Below are 15 crystals that contain arsenic with their minimum direct gaps. The values come from G0W0@r2SCAN calculations run in VASP. The structures come from an earlier relaxation with HSE06. Unlike the other columns, the mean atomic mass needs no calculation. The formula fixes it. Whether all of these crystals can be made is not answered by such calculations. Some exist only on paper.

| crystal | mean atomic mass (u) | minimum direct gap (eV) |
|---|---|---|
| MgBe2As2 (P-3m1) | 38.43 | 3.361 |
| B2SbAs (Cm) | 54.58 | 1.321 |
| GaBAsP (R3m) | 46.61 | 2.086 |
| KMg4As2P (P4/mmm) | 39.64 | 2.347 |
| ZnSnAsP (I2_12_12_1) | 72.50 | 1.147 |
| Al2Ga3As5 (Imm2) | 63.77 | 2.038 |
| CaAl4As4Se (R3m) | 52.67 | 2.209 |
| Al2BAs3 (Imm2) | 48.26 | 1.838 |
| AlGa2As2P (Imm2) | 57.87 | 2.150 |
| Cu3As (ReO3 type) | 66.39 | 1.097 |
| Ga3Sb2As5 (Imm2) | 82.73 | 1.818 |
| Al2CuAsTe2 (I-4m2) | 74.61 | 1.560 |
| MgSiAs2 (I-42d) | 50.56 | 1.885 |
| Ga2BAs2P (Imm2) | 55.18 | 1.293 |
| Al2CuAsSe2 (I-4m2) | 58.40 | 1.537 |

The minimum direct gap is largest for MgBe2As2, at 3.361 eV, and smallest for Cu3As, at 1.097 eV. Crystals with a higher mean atomic mass tend to have a smaller minimum direct gap. Not every crystal fits. Al2Ga3As5 has the higher mean atomic mass (63.77 u, against 54.58 u for B2SbAs) but the larger minimum direct gap (2.038 eV, against 1.321 eV).